Using r2SCAN in the unnamed code, we computed the maximum atomic spin moment and effective hole mass of 7 crystals that contain manganese. The table summarizes what came out.

<table>
<tr><th>crystal</th><th>max. spin moment of an atom (μB)</th><th>hole mass (mₑ)</th></tr>
<tr><td>MnO2 (P4_2nm)</td><td>2.4</td><td>1.7</td></tr>
<tr><td>MnCd3S4 (Pmm2)</td><td>4.2</td><td>0.5</td></tr>
<tr><td>SrMnTeO6 (P312)</td><td>2.6</td><td>2.8</td></tr>
<tr><td>MnS (I-4m2)</td><td>4.1</td><td>1.4</td></tr>
<tr><td>MnCr2S4 (spinel)</td><td>4.2</td><td>1.0</td></tr>
<tr><td>MnPb3Te2Se2 (Pm)</td><td>4.4</td><td>0.2</td></tr>
<tr><td>SrMnF6 (R-3m)</td><td>2.6</td><td>4.3</td></tr>
</table>

Of the crystals listed, SrMnF6 has the largest effective hole mass (4.3 mₑ) and MnPb3Te2Se2 has the smallest effective hole mass (0.2 mₑ). The table shows an inverse tendency between maximum atomic spin moment and effective hole mass. A larger maximum atomic spin moment mostly comes with a smaller effective hole mass. A counterexample: SrMnF6 (maximum atomic spin moment 2.6 μB, effective hole mass 4.3 mₑ) and MnO2 (maximum atomic spin moment 2.4 μB, effective hole mass 1.7 mₑ). The maximum atomic spin moment of SrMnF6 is larger, yet its effective hole mass is larger. Group the rows into the 3 crystals that contain sulfur and the rest. The first group has a mean effective hole mass of 1.0 mₑ, the second a mean of 2.2 mₑ.